# Density and Young's modulus for a set of crystals of space group P-6m2

The table lists the density and Young's modulus of 15 crystals of space group P-6m2, calculated with PET-OMat-S in UPET 0.3.1.

| crystal | density (g/cm³) | Young's modulus (GPa) |
|---|---|---|
| Y2MgSiS6 | 3.0 | 35 |
| Fe6Si3GeSn2 | 7.0 | 72 |
| Ti4P2IBr | 5.3 | 141 |
| Ti6GaPb | 6.7 | 95 |
| HfTaAl3C4 | 7.8 | 342 |
| Mn2CoRuGe2 | 8.7 | 93 |
| LiMg2 | 1.4 | 40 |
| Ta2WN3 | 15.1 | 492 |
| Ge3C | 5.3 | 101 |
| Fe7Ru | 9.5 | 267 |
| V2CuAuTe4 | 6.5 | 21 |
| Ta3WN4 | 15.0 | 509 |
| CdNi2Ag2Ge | 9.3 | 86 |
| Co6NiIr | 11.0 | 244 |
| Ca2BiBr | 4.4 | 13 |

Crystals with a higher density tend to have a higher Young's modulus as well. CdNi2Ag2Ge and Ti4P2IBr run against this tendency. CdNi2Ag2Ge has the higher density of the two (9.3 g/cm³ against 5.3 g/cm³), yet its Young's modulus is lower (86 GPa against 141 GPa). Averaged over the 3 crystals that contain tantalum, the Young's modulus is 448 GPa, against 101 GPa for the rest.